Listed below are the quasiparticle mass enhancement, Sommerfeld coefficient and maximum instantaneous d-shell moment of 11 crystals of space group P4/nmm. The numbers come from calculations with PBEsol+DMFT as the method and w2dynamics as the code. Lattice and atomic positions were taken from an earlier relaxation carried out with r2SCAN. The calculations assume a paramagnet at 600 K. Unlike the other columns, the mean atomic mass needs no calculation. It is fixed by the chemical formula.

```
crystal  mean atomic mass (u)  mass enhancement  Sommerfeld coefficient γ (mJ/(K²·mol of atoms))  max. instantaneous moment of a d shell (μB)
VAu                    123.96              1.75                                            8.068                                         2.07
TaV                    115.95              1.26                                            4.851                                         1.91
CaFeAsF                 47.46              1.79                                            2.308                                         1.89
NbPd                    99.66              1.13                                            2.226                                         1.76
ZrTiGe                  70.57              1.16                                            1.963                                         1.65
HfTiGe                  99.66              1.16                                            1.953                                         1.64
AlCoGe                  52.85              1.22                                            1.706                                         1.32
WMo                    139.90              1.05                                            1.441                                         1.73
NbCrN                   52.97              1.22                                            1.018                                         1.91
TiTaN                   80.94              1.07                                            0.917                                         1.46
NiPdGe                  79.25              1.13                                            0.403                                         0.97
```

In the maximum instantaneous d-shell moment column, the top value is found for VAu and the bottom value for NiPdGe, 2.07 μB and 0.97 μB respectively. The Sommerfeld coefficient and the maximum instantaneous d-shell moment move mostly in the same direction: a larger Sommerfeld coefficient usually goes with a larger maximum instantaneous d-shell moment. The tendency does not hold for ZrTiGe compared with NbCrN. With 1.963 mJ/(K²·mol of atoms) its Sommerfeld coefficient is larger than the 1.018 mJ/(K²·mol of atoms) of NbCrN, while its maximum instantaneous d-shell moment of 1.65 μB is smaller than 1.91 μB. Likewise, the Sommerfeld coefficient of HfTiGe is larger than that of WMo, with 1.953 mJ/(K²·mol of atoms) against 1.441 mJ/(K²·mol of atoms), while the maximum instantaneous d-shell moment of HfTiGe is smaller, at 1.64 μB against 1.73 μB. For the 4 crystals that contain germanium, the maximum instantaneous d-shell moment averages 1.40 μB. The others average 1.82 μB.